Survey of point defects in crystals that contain palladium with respect to defect formation energy and outward shift of the neighbours

Calculations with r2SCAN in VASP were carried out for 18 point defects in crystals that contain palladium. The table gives the resulting defect formation energy and outward shift of the neighbours.

\begin{tabular}{lrrrr}
\hline
crystal & crystal structure & defect & defect formation energy (eV) & mean outward shift of neighbours (Å) \\
\hline
AlPd6BBi & P-6 & Pd vacancy (10-fold site), cell of 26 atoms & 1.360 & 0.27 \\
PdSnS & Pca2\_1 & Sn-on-Pd antisite, cell of 24 atoms & 2.014 & 0.13 \\
CdPd5As & P4/mmm & Cd-on-As antisite, cell of 28 atoms & 2.334 & 0.12 \\
CoNiPdSi6 & P3m1 & Pd-on-Ni antisite, cell of 36 atoms & 0.725 & 0.10 \\
HfPdSn & half-Heusler & Pd-on-Sn antisite, cell of 24 atoms & 2.225 & 0.06 \\
TiPd5Si & P4/mmm & Ti-on-Si antisite, cell of 28 atoms & 1.423 & 0.05 \\
PdS & P4\_2/m & Pd vacancy (site 2 of 3), cell of 31 atoms & 2.677 & 0.03 \\
ZrPdSn & half-Heusler & Sn vacancy, cell of 23 atoms & 4.401 & 0.03 \\
Ag6AuPd & P4/mmm & Ag-on-Au antisite, cell of 32 atoms & 0.222 & 0.00 \\
ZrPd3 & Cu3Au type & Zr vacancy, cell of 31 atoms & -0.540 & 0.00 \\
LiPd7 & Fm-3m & Li vacancy, cell of 31 atoms & 0.929 & -0.02 \\
HfPdSi & Pnma & Hf vacancy, cell of 23 atoms & 4.025 & -0.02 \\
Al3Pd2 & P-3m1 & Pd vacancy, cell of 29 atoms & 0.809 & -0.03 \\
TlPd5As & P4/mmm & Tl vacancy, cell of 27 atoms & 2.440 & -0.04 \\
LuPd3 & Cu3Au type & Lu vacancy, cell of 31 atoms & 1.908 & -0.04 \\
Pd & P6\_3/mmc & Pd vacancy (site 2 of 2), cell of 35 atoms & 1.224 & -0.05 \\
MnPd & CsCl type & Mn vacancy, cell of 31 atoms & 1.637 & -0.06 \\
CaPd3O4 & Pm-3n & O vacancy, cell of 31 atoms & 3.410 & -0.20 \\
\hline
\end{tabular}

For the crystals listed, the defect formation energy gives no reliable indication of the outward shift of the neighbours. The outward shift of the neighbours ranges from -0.20 Å for the O vacancy in CaPd3O4 to 0.27 Å for the Pd vacancy in AlPd6BBi.

The defects are neutral, and each energy is referenced to the pure elements as the source or sink of the exchanged atoms.